This table gives the band gap, effective hole mass and effective electron mass of 9 crystals that contain tantalum as calculated with rSCAN in VASP 6.6.1. The structures used here had been relaxed beforehand with a different method, r2SCAN. The column of mean atomic mass comes from the formula, not from the calculations.

```
crystal            band gap (eV)  mean atomic mass (u)  hole mass (mₑ)  electron mass (mₑ)
LuScTa2O8 (Cm)               4.1                  59.2             7.8               1.006
ScTaO4 (C2/m)                4.1                  48.3             7.0               0.947
TaAlPb2O6 (Fm-3m)            3.2                  71.8             0.5               0.282
ScTaPb2O6 (Fm-3m)            3.1                  73.6             0.5               0.290
TaNbO5 (Pmm2)                2.4                  50.6             2.0               0.708
LaTaPb2O6 (Fm-3m)            2.1                  83.0             0.6               0.307
TaNbS5 (Pmm2)                1.1                  62.0             1.5               1.032
Na2TaO3 (C2/m)               1.0                  45.8             1.8               2.153
TaNbSe5 (Pmm2)               0.8                  95.5             0.9               0.929
```

In most pairs of crystals, the one with the larger effective electron mass also has the larger effective hole mass. The tendency does not hold for TaNbS5 compared with ScTaO4. With 1.032 mₑ its effective electron mass is larger than the 0.947 mₑ of ScTaO4, while its effective hole mass of 1.5 mₑ is smaller than 7.0 mₑ.